## Calculated minimum optical phonon frequency, formation energy, Debye temperature and Poisson's ratio of crystals that contain titanium

The table lists the minimum optical phonon frequency, formation energy, Debye temperature and Poisson's ratio of 8 crystals that contain titanium, calculated with PBEsol in the unnamed plane-wave code.

```
crystal      structure  min. optical phonon at Γ (cm⁻¹)  formation energy (eV/atom)  elastic Debye temperature (K)  Poisson's ratio
TiSiO4           F-43m                             28.4                      −2.932                            456             0.40
TiTa4Mo5        P4/mmm                             38.8                      −0.159                            296             0.37
TiTaMo2           P4mm                            123.0                      −0.091                            357             0.33
Ti4PdPt3Ge4      P-43m                            104.8                      −0.839                            331             0.33
TiCrO3             R3c                            163.5                      −2.477                            573             0.36
Sr4TiSnO8         C2/m                             59.2                      −2.813                            479             0.28
Ti2CrN3           C2/m                            123.8                      −1.454                            889             0.24
MgTiO3             R-3                            222.0                      −3.039                            729             0.28
```

Crystals with a higher Debye temperature mostly have a higher minimum optical phonon frequency as well. Against this tendency, TiSiO4 has a higher Debye temperature than Ti4PdPt3Ge4 (456 K against 331 K) and yet a lower minimum optical phonon frequency (28.4 cm⁻¹ against 104.8 cm⁻¹).